Crystals of space group P1: calculated formation energy and mean nearest-neighbour distance

Using PBEsol calculations run in GPAW, the formation energy and mean nearest-neighbour distance were determined for 8 crystals of space group P1. The results are shown below. Unlike the other columns, the mean atomic mass does not come from the calculations. It is fixed by the formula of each crystal.

```
crystal       formation energy (eV/atom)  mean atomic mass (u)  mean nearest-neighbour distance (Å)
CdAg2GeSe4                        -0.252                 89.58                                2.469
ZnCu2GeTeSe3                      -0.285                 78.70                                2.414
SiO2                              -2.736                 20.03                                1.631
SiGe2SnO8                         -1.826                 35.00                                1.731
ZnCu2GeTe3Se                      -0.190                 90.86                                2.459
ZnCd2Hg3Te6                       -0.269                138.13                                2.732
Co2NiPdSi4                        -0.547                 49.41                                2.349
Zn4TeSe2S                         -0.608                 72.39                                2.403
```

Of the crystals listed, ZnCu2GeTe3Se has the highest formation energy (-0.190 eV/atom), while the lowest formation energy belongs to SiO2 (-2.736 eV/atom). In these crystals, a higher mean atomic mass generally goes along with a higher formation energy.

Comparing ZnCd2Hg3Te6 with CdAg2GeSe4 shows a departure from the tendency: ZnCd2Hg3Te6 has the higher mean atomic mass (138.13 u versus 89.58 u) but the lower formation energy (-0.269 eV/atom versus -0.252 eV/atom). Separating the table into the 3 crystals that contain silicon and the rest gives mean values of the formation energy of -1.703 eV/atom and -0.321 eV/atom respectively.